Minimum direct gaps of crystals that contain zinc

For 17 crystals that contain zinc, I computed the minimum direct gaps with VASP 6.6.1 at the B3LYP level, and the results are collected in the following table. All structures had first been relaxed using r2SCAN. The mean atomic mass in the table is not a result of the calculations but follows from the chemical formula.

| crystal | minimum direct gap (eV) | mean atomic mass (u) |
|---|---|---|
| Cu2ZnSnSe4 (I-4) | 1.051 | 78.38 |
| ZnInAsTe (R3m) | 1.146 | 95.68 |
| Zn2SiGeSb4 (Pc) | 1.189 | 89.81 |
| Zn5HgTe3S3 (P3m1) | 1.280 | 83.87 |
| ZnAg2GeTe2Se2 (P1) | 1.284 | 95.86 |
| Zn8TeSe3S4 (P3m1) | 1.564 | 63.49 |
| Zn4Te2SeS (P3m1) | 1.583 | 78.47 |
| Zn3Cd2Te4Se (R3m) | 1.624 | 101.03 |
| MgSc4ZnSe8 (F-43m) | 1.855 | 64.38 |
| Zn2SiGeAs4 (Pc) | 1.858 | 66.40 |
| Zn4Te3Se (P-4m2) | 2.380 | 90.41 |
| Zn2SiGeP4 (Pc) | 2.683 | 44.42 |
| Li2ZnGeTe2Se2 (P1) | 2.704 | 70.63 |
| ZnS (P6_3mc) | 3.732 | 48.72 |
| V2ZnO6 (C2/m) | 3.993 | 29.25 |
| Zn2SiGeN4 (Pc) | 4.679 | 35.94 |
| CaZnC2O6 (R-3) | 7.288 | 22.55 |

As a tendency, the mean atomic mass and the minimum direct gap run in opposite directions: the crystals whose mean atomic mass is higher mostly have a minimum direct gap that is smaller. Zn3Cd2Te4Se does not fit this tendency: its mean atomic mass is higher than that of Cu2ZnSnSe4 (101.03 u against 78.38 u), yet its minimum direct gap is larger (1.624 eV against 1.051 eV).

Such calculations cannot establish that all of these crystals can be made. Some of them have only been described on paper.